Computed volume per atom, formation energy and density of crystals that contain gold

For 11 crystals that contain gold, the volume per atom, formation energy and density given here were computed at the LDA level using GPAW 26.7.0. Of the quantities listed, the mean atomic mass is the one determined by the formula and not by the calculations.

```
crystal      structure  volume per atom (Å³)  mean atomic mass (u)  formation energy (eV/atom)  density (g/cm³)
AlAuS2           P-3m1                16.689                 72.02                      -0.510             7.17
AuO2          I4_1/amd                13.657                 76.32                       0.134             9.28
ZnAu2SnO4        P-3m1                13.355                 80.25                      -0.910             9.98
Mg2AgAu        Heusler                16.730                 88.36                      -0.487             8.77
Ni3Au       Cu3Au type                11.791                 93.26                       0.111            13.13
NaLiAu2Se2        P4mm                19.032                 96.97                      -0.460             8.46
YInAg2Au2         Imm2                18.962                135.57                      -0.423            11.87
AuSe              C2/m                21.059                137.97                      -0.039            10.88
InAu2Sn           P3m1                22.508                156.87                      -0.053            11.57
RbSrAu10        P6/mmm                20.640                178.57                      -0.310            14.37
Au2BiSb         P4/mmm                22.445                181.17                       0.015            13.40
```

There is a general tendency for the mean atomic mass to increase along with the volume per atom, with some departures from it. The trend does not hold for AlAuS2 and Ni3Au. Although the volume per atom of AlAuS2 is larger (16.689 Å³ compared with 11.791 Å³), its mean atomic mass of 72.02 u is lower than the 93.26 u of Ni3Au. The largest volume per atom in the table belongs to InAu2Sn (22.508 Å³), and the smallest to Ni3Au (11.791 Å³).